Listed below are 13 films with (10-10) faces with their band gap and surface energy, each worked out in CP2K 2026.2 with LDA.

```
crystal	crystal structure	film	band gap (eV)	surface energy (J/m²)
AlGaCu2O4(10-10)	P-3m1	10.1 Å	0.93	1.1
RbC8(10-10)	P6/mmm	8.6 Å	0.00	3.2
ZnSe(10-10)	wurtzite	13.8 Å	1.58	0.5
ZnS(10-10)	wurtzite	13.1 Å	2.21	0.6
Zr(10-10)	hcp	11.0 Å	0.00	1.9
AlP(10-10)	wurtzite	6.7 Å	1.78	1.0
SiC(10-10)	NiAs type	7.4 Å	0.00	3.6
Ni3Sn(10-10)	P6_3/mmc	9.1 Å	0.00	1.7
VMoN2(10-10)	P-3m1	9.7 Å	0.00	2.7
Na3Bi(10-10)	P6_3/mmc	14.0 Å	0.00	0.7
CoSn(10-10)	P6/mmm	10.5 Å	0.00	1.7
CuO(10-10)	wurtzite	8.1 Å	0.00	0.8
MgTe(10-10)	NiAs type	10.9 Å	1.10	0.6
```

No crystal here goes above the surface energy of SiC(10-10), which is 3.6 J/m², or below that of ZnSe(10-10), which is 0.5 J/m². On the whole, crystals with a larger band gap have a lower surface energy, though not every pair follows this. Not all crystals follow this pattern. The band gap is larger for AlGaCu2O4(10-10) (0.93 eV) than for Na3Bi(10-10) (0.00 eV), whereas the surface energy of AlGaCu2O4(10-10) (1.1 J/m²) is higher than that of Na3Bi(10-10) (0.7 J/m²).